Minimum direct gaps computed for crystals that contain aluminium

SIESTA was used to calculate minimum direct gaps at the vdW-DF2 level for 11 crystals that contain aluminium, and the table reports the values obtained. The crystal structures were relaxed beforehand with PBE. The mean atomic mass follows from the chemical formula and is therefore not an output of the calculations.

\begin{tabular}{lrrr}
\hline
crystal & structure & minimum direct gap (eV) & mean atomic mass (u) \\
\hline
Al5GaSb6 & Cm & 0.8 & 78 \\
Al3InSbAs2P & Amm2 & 0.2 & 62 \\
LaAl2BiO6 & P-3m1 & 2.6 & 50 \\
AlGaIn2N4 & Cm & 0.9 & 48 \\
ScAlIn2N4 & Cm & 1.5 & 45 \\
AlTlH4 & I-4m2 & 3.8 & 39 \\
AlInO3 & R3c & 2.3 & 38 \\
AlGa2N3 & R3 & 2.6 & 35 \\
Y2Al3BN6 & P3m1 & 2.1 & 29 \\
Al2GaBN4 & Pm & 3.9 & 24 \\
MgZnAl4O8 & F-43m & 4.6 & 23 \\
\hline
\end{tabular}

Minimum direct gap ranges from 0.2 eV for Al3InSbAs2P to 4.6 eV for MgZnAl4O8. Crystals with a higher mean atomic mass mostly have a smaller minimum direct gap.

AlTlH4 and Y2Al3BN6 deviate from this tendency. AlTlH4 has the higher mean atomic mass of the two (39 u against 29 u), yet its minimum direct gap is larger than that of Y2Al3BN6 (3.8 eV against 2.1 eV). Of the crystals in the table, 4 contain indium. Their mean minimum direct gap is 1.2 eV, compared with 2.9 eV for the others.